**Young's modulus, mean nearest-neighbour distance, Poisson's ratio and longitudinal speed of sound across crystals that contain tin**

Listed are 14 crystals that contain tin with their Young's modulus, mean nearest-neighbour distance, Poisson's ratio and longitudinal speed of sound, as calculated with SevenNet-l3i5 in SevenNet 0.13.0.

| crystal | structure | Young's modulus (GPa) | mean nearest-neighbour distance (Å) | Poisson's ratio | longitudinal speed of sound (km/s) |
|---|---|---|---|---|---|
| ZrHf4SnO12 | I222 | 32 | 1.9491 | 0.413 | 4.3 |
| CaSnPb2 | P4/mmm | 21 | 3.4697 | 0.406 | 2.4 |
| Ni3Pd3Sn2 | Pmm2 | 94 | 2.7004 | 0.399 | 4.4 |
| HfSnO4 | C2/m | 123 | 2.0642 | 0.375 | 5.6 |
| AlNi2Cu3AgSn | Pmm2 | 96 | 2.6264 | 0.375 | 4.5 |
| ThNiSn | half-Heusler | 95 | 2.8451 | 0.370 | 4.2 |
| ThPdSn | half-Heusler | 71 | 2.9466 | 0.368 | 3.6 |
| MgTiSnO5 | Cmc2_1 | 157 | 1.9643 | 0.316 | 7.0 |
| Si2Ge3Sn | Imm2 | 77 | 2.4610 | 0.312 | 4.9 |
| GeSnTeSe | R3m | 38 | 2.8628 | 0.310 | 3.0 |
| Si2GeSn3 | P3m1 | 57 | 2.5648 | 0.304 | 4.0 |
| SiSn | wurtzite | 67 | 2.6330 | 0.275 | 4.4 |
| GeSnSe2 | P4/mmm | 72 | 2.9437 | 0.274 | 4.0 |
| SnSiO3 | P2/c | 107 | 1.7563 | 0.230 | 5.2 |

No clear link between the Poisson's ratio and the Young's modulus appears here. The Poisson's ratio is highest for ZrHf4SnO12, at 0.413, and lowest for SnSiO3, at 0.230.

Of the crystals listed, 4 contain silicon. Their mean Poisson's ratio is 0.280, compared with 0.361 for the others. For CaSnPb2 and Ni3Pd3Sn2, the Poisson's ratio is nearly equal (0.406, 0.399), whereas the Young's modulus is clearly not (21 GPa, 94 GPa).

Not all of these crystals are necessarily possible to make. Calculations like these do not decide this, and some exist only on paper.